The table lists outward shift of the neighbours and maximum shift of a host atom for 11 phosphorus vacancies in crystals that contain phosphorus. All values were calculated at the SevenNet-l3i5 level with SevenNet.

```
crystal     crystal structure                                               defect  mean outward shift of neighbours (Å)  max. shift of a host atom (Å)
Al3Ga2InP6               P31m  P vacancy (next to 3 Al and 1 Ga), cell of 35 atoms                                  0.21                           0.26
AlB3P4                  P-4m2            P vacancy (next to 2 B), cell of 31 atoms                                  0.05                           0.39
HfRuP                   P-62m  P vacancy (next to 6 Hf and 3 Ru), cell of 26 atoms                                 -0.01                           0.07
Ga6AsP5                  Pmm2            P vacancy (site 1 of 3), cell of 23 atoms                                 -0.06                           0.17
In3AsP2                  P3m1            P vacancy (site 2 of 2), cell of 23 atoms                                 -0.12                           0.23
AlGa4As2P3               Imm2  P vacancy (next to 2 Al and 2 Ga), cell of 29 atoms                                 -0.13                           0.42
Al2In2AsP3               Pmm2            P vacancy (site 2 of 2), cell of 31 atoms                                 -0.16                           0.52
GaAlP2                    R3m  P vacancy (next to 3 Al and 1 Ga), cell of 27 atoms                                 -0.20                           0.26
Al5As3P2                   Cm            P vacancy (site 1 of 2), cell of 29 atoms                                 -0.32                           0.63
AlIn4P5                   R3m            P vacancy (site 2 of 5), cell of 29 atoms                                 -0.33                           0.45
AlGaSbP                   R3m                          P vacancy, cell of 27 atoms                                 -0.43                           1.64
```

The P vacancy in Al3Ga2InP6 has the largest outward shift of the neighbours here (0.21 Å). The P vacancy in AlGaSbP has the smallest (-0.43 Å). Crystals with a larger maximum shift of a host atom mostly have a smaller outward shift of the neighbours. Compare the P vacancy in AlB3P4 (maximum shift of a host atom 0.39 Å, outward shift of the neighbours 0.05 Å) with the P vacancy in In3AsP2 (maximum shift of a host atom 0.23 Å, outward shift of the neighbours -0.12 Å). Here the crystal with the larger maximum shift of a host atom has the larger outward shift of the neighbours.